Here we present minimum optical phonon frequency, elastic constant C11, elastic constant C44 and maximum zone-centre phonon frequency without LO shift for 10 crystals that contain selenium, all calculated with MACE-MPA-0+D3(BJ) in MACE.

```
crystal              min. optical phonon at Γ (cm⁻¹)  C11 (GPa)  C44 (GPa)  max. phonon at Γ, no LO shift (cm⁻¹)
Zn3Cd3Se5S (P3m1)                                 20         79       12.3                                 305.6
GeSeS (P3m1)                                     138        127        6.9                                 322.9
AlGaSeS (P3m1)                                    29        102       14.3                                 422.4
NaLiTaNbSe6 (R3)                                  29         64        0.7                                 275.6
ScBiSeO2 (I4mm)                                   65        164        0.9                                 499.5
MoTeSe (P-6m2)                                    20        134       12.1                                 315.5
Al2SeS (R3m)                                      75        100       13.0                                 426.1
MoSeS (P6_3mc)                                    23        241       12.4                                 433.1
Mg2Cd4Te3Se3 (P3m1)                               19         59       10.5                                 292.2
P2Te2Se (R-3m)                                    60         72       20.3                                 272.6
```

In this set, the maximum zone-centre phonon frequency without LO shift spans 272.6 cm⁻¹ (P2Te2Se) to 499.5 cm⁻¹ (ScBiSeO2). Crystals with a higher elastic constant C11 tend to have a higher maximum zone-centre phonon frequency without LO shift as well. For MoTeSe and Al2SeS the pattern is reversed: MoTeSe leads in elastic constant C11 (134 GPa against 100 GPa), yet its maximum zone-centre phonon frequency without LO shift is lower (315.5 cm⁻¹ against 426.1 cm⁻¹). We see the same departure for P2Te2Se compared with Mg2Cd4Te3Se3. The elastic constant C11 is higher for P2Te2Se (72 GPa against 59 GPa), yet the maximum zone-centre phonon frequency without LO shift is lower for P2Te2Se (272.6 cm⁻¹ against 292.2 cm⁻¹). The mean maximum zone-centre phonon frequency without LO shift comes to 293.4 cm⁻¹ across the 3 crystals that contain tellurium, and to 383.6 cm⁻¹ across the others.